Calculations with PBE+D3, run in Quantum ESPRESSO, provide the band gaps of the 10 crystals that contain gallium listed below. All calculations start from geometries that had been relaxed with PBEsol. The column for mean atomic mass follows from the formula of each crystal and does not depend on the calculations.

| crystal | structure | band gap (eV) | mean atomic mass (u) |
|---|---|---|---|
| RbGaH4 | I-4m2 | 3.86 | 27 |
| Ga2HgS4 | I-4 | 1.69 | 67 |
| GaP | wurtzite | 1.39 | 50 |
| Ga2AsP | R3m | 1.01 | 61 |
| GaP | R-3m | 0.77 | 50 |
| GaInP2 | R3m | 0.73 | 62 |
| GaInN2 | R3m | 0.23 | 53 |
| Ga3In2As4P | R3m | 0.00 | 77 |
| GaInAs2 | R3m | 0.00 | 84 |
| GaInSb2 | R3m | 0.00 | 107 |

As a rule, those crystals whose mean atomic mass is higher have a band gap that is smaller. An exception is Ga2HgS4 compared with GaP (R-3m). Its mean atomic mass is higher: 67 u versus 50 u. Its band gap is larger: 1.69 eV versus 0.77 eV. Averaged over the 5 crystals that contain indium, the band gap is 0.19 eV. For the remaining crystals the average is 1.74 eV. Along the series GaInN2 0.23 eV, GaInP2 0.73 eV, GaInAs2 0.00 eV, GaInSb2 0.00 eV, which differ only in one element from the same group, the band gap rises at some steps and falls at others.